# Results for crystals that contain silicon: band gap, electronic permittivity, volume per atom and static permittivity

The table below lists the band gap, electronic permittivity, volume per atom and static permittivity of 10 crystals that contain silicon, calculated with r2SCAN+D3(BJ) in the unnamed code.

| crystal | band gap (eV) | electronic relative permittivity | volume per atom (Å³) | static relative permittivity |
|---|---|---|---|---|
| SiO2 (I-42d) | 6.67 | 2.18 | 14.472 | 3.8 |
| SiO2 (C222_1) | 6.40 | 2.19 | 14.358 | 3.9 |
| HfSiO4 (I4_1/amd) | 6.03 | 3.71 | 10.712 | 11.5 |
| Hf2SiGeO8 (I-4m2) | 5.74 | 3.83 | 11.131 | 12.9 |
| ZrSiO4 (I4_1/amd) | 5.28 | 3.87 | 10.874 | 12.2 |
| Si3SnO8 (Immm) | 4.66 | 3.47 | 8.790 | 45.1 |
| SrSiO3 (cubic perovskite) | 3.92 | 3.66 | 9.693 | 19.2 |
| SnSiO4 (Cmmm) | 3.11 | 3.72 | 9.783 | 12.3 |
| Si3CN4 (Pm) | 1.26 | 5.18 | 10.522 | 8.5 |
| Si7SnC8 (P3m1) | 1.19 | 6.92 | 10.895 | 10.3 |

The electronic permittivity and the band gap tend to move in opposite directions in this table, although not every pair of crystals follows the pattern. Hf2SiGeO8 and SrSiO3 go against this tendency. The electronic permittivity is 3.83 for Hf2SiGeO8 and 3.66 for SrSiO3, so it is higher for Hf2SiGeO8, but the band gap of Hf2SiGeO8 is larger: 5.74 eV compared with 3.92 eV. The highest electronic permittivity in the table belongs to Si7SnC8 and the lowest electronic permittivity to SiO2 (I-42d).